## Results for crystals that contain hafnium: mean nearest-neighbour distances

The table lists mean nearest-neighbour distances for 7 crystals that contain hafnium, calculated with MACE-MPA-0 in MACE. The mean atomic mass is taken from the formula rather than computed.

| crystal | structure | mean atomic mass (u) | mean nearest-neighbour distance (Å) |
|---|---|---|---|
| CaHf2Pb2 | P4/nmm | 162 | 3.07 |
| ZrHf3WMoN6 | R3 | 83 | 2.24 |
| HfAl | WC type | 103 | 2.95 |
| Hf2SiGeO8 | Fmm2 | 49 | 1.76 |
| HfSiGeSnO8 | Pmmm | 44 | 1.94 |
| HfTi2GeO8 | P422 | 40 | 1.94 |
| Zr2HfTiO8 | I-42m | 45 | 2.00 |

- A higher mean atomic mass mostly goes with a larger mean nearest-neighbour distance.
- This does not hold for Hf2SiGeO8 and HfSiGeSnO8. Although Hf2SiGeO8 has the higher mean atomic mass (49 u against 44 u), its mean nearest-neighbour distance of 1.76 Å is smaller than the 1.94 Å of HfSiGeSnO8.
- The mean nearest-neighbour distance spans from 1.76 Å for Hf2SiGeO8 to 3.07 Å for CaHf2Pb2.